Here we give the density of states near the Fermi level, work function and surface energy of 8 films with (0001) faces. The values come from r2SCAN calculations in the unnamed code.

```
crystal         crystal structure    film  DOS within 0.2 eV of the Fermi level (states/eV per atom)  work function (eV)  surface energy (J/m²)
Os(0001)                      hcp  13.0 Å                                                        0.6               5.383                  3.181
Co(0001)                      hcp  17.9 Å                                                        0.7               4.980                  2.239
Cu(0001)                      hcp   8.2 Å                                                        0.3               4.832                  1.564
Ti(0001)                      hcp  11.5 Å                                                        1.4               4.591                  2.198
Al4CoIr2(0001)               R-3m   6.6 Å                                                        0.5               4.437                  1.671
TaGe2(0001)                P6_222  13.5 Å                                                        0.6               4.437                  1.858
Ti4Al3(0001)               P6_3/m   6.7 Å                                                        1.1               4.386                  1.900
InAuSn(0001)                 R-3m  22.9 Å                                                        0.4               4.322                  0.420
```

Crystals with a larger work function mostly have a higher surface energy as well. There are exceptions. Among the departures from this tendency is Cu(0001). Its work function of 4.832 eV exceeds the 4.386 eV of Ti4Al3(0001), whereas its surface energy (1.564 J/m²) is lower than the 1.900 J/m² found for Ti4Al3(0001). Os(0001) has the largest work function in the table, 5.383 eV. InAuSn(0001) has the smallest, 4.322 eV.